Crystals of space group Cm and their mean nearest-neighbour distance, density and formation energy

We calculated the mean nearest-neighbour distance, density and formation energy of 15 crystals of space group Cm with PBEsol in VASP 6.6.1. The results are collected in the table below. Only the mean atomic mass does not come from the calculations. It is computed from the formula.

```
crystal        mean nearest-neighbour distance (Å)  density (g/cm³)  formation energy (eV/atom)  mean atomic mass (u)
Na4VInO6                                     1.980             3.29                       -1.92                    29
ZrTi3S8                                      2.335             3.35                       -1.25                    41
AlSbAsP                                      2.465             4.41                       -0.06                    64
Ge4Se3S5                                     2.442             4.71                       -0.21                    57
ScGa2In3As6                                  2.526             5.15                       -0.30                    82
RuWMoO8                                      1.851             5.83                       -1.77                    46
Zn2CdO3                                      2.001             6.10                       -1.29                    49
Cu6SeO5                                      1.868             6.27                       -0.33                    45
In2BiSbSe2S2                                 2.870             6.39                       -0.34                    98
Ga4In2Sb3N3                                  2.181             6.42                        0.03                    76
Zn2Hg3Se2S3                                  2.413             6.82                       -0.40                    99
La4B2N3O2                                    1.929             6.84                       -1.90                    59
CoNi4Pt2RuSi8                                2.312             8.16                       -0.63                    63
Hf4TaNb2C7                                   2.246            11.88                       -0.90                    83
Al6Pt6W                                      2.519            12.19                       -0.62                   117
```

The mean nearest-neighbour distance is largest for In2BiSbSe2S2, at 2.870 Å, and smallest for RuWMoO8, at 1.851 Å. As a rule of thumb for this table, the larger the mean nearest-neighbour distance, the higher the mean atomic mass. Not every pair of crystals follows it. The tendency does not hold for ZrTi3S8 and La4B2N3O2. For ZrTi3S8, the mean nearest-neighbour distance is 2.335 Å and the mean atomic mass is 41 u. For La4B2N3O2, they are 1.929 Å and 59 u. So ZrTi3S8 has the larger mean nearest-neighbour distance but the lower mean atomic mass. Likewise, Ge4Se3S5 does not follow the tendency when set against Ga4In2Sb3N3. With 2.442 Å, Ge4Se3S5 has the larger mean nearest-neighbour distance, while Ga4In2Sb3N3 has 2.181 Å. The mean atomic mass of Ge4Se3S5, however, is lower: 57 u, where Ga4In2Sb3N3 has 76 u. Ge4Se3S5 and Zn2Hg3Se2S3 have nearly the same mean nearest-neighbour distance (2.442 Å and 2.413 Å), but clearly different mean atomic masses (57 u and 99 u).